The table below lists the minimum direct gaps of 9 crystals that contain bromine, calculated with LDA in GPAW 26.7.0 with local orbitals. Prior to these calculations, the geometries were relaxed using another method, rev-vdW-DF2. The column with the mean atomic mass is derived from the formula, not from the calculated results.

```
crystal     structure  minimum direct gap (eV)  mean atomic mass (u)
Ga2BiBr           R3m                     0.59                   107
In2AsBr         P-6m2                     0.20                    96
In2PBr          P-6m2                     0.48                    85
Al2InTlBr8        P-1                     2.19                    84
ZnCdBr4          P2/m                     2.71                    83
Ga2AsBr           R3m                     1.19                    74
CaZnBr4          P2/m                     2.66                    71
MgZnBr4          P2/m                     3.15                    68
BrF3           Cmc2_1                     1.98                    34
```

Of all entries, MgZnBr4 has the largest minimum direct gap, at 3.15 eV, while In2AsBr has the smallest minimum direct gap, at 0.20 eV. Where a crystal has a higher mean atomic mass than another, its minimum direct gap is in most cases smaller. An exception is found for ZnCdBr4 and BrF3: ZnCdBr4 has the higher mean atomic mass of the two (83 u against 34 u), yet its minimum direct gap is larger (2.71 eV against 1.98 eV). The same is seen when Al2InTlBr8 is compared with Ga2AsBr. Although the mean atomic mass of Al2InTlBr8 is higher (84 u vs. 74 u), the minimum direct gap of Al2InTlBr8 is larger, at 2.19 eV compared with 1.19 eV for Ga2AsBr.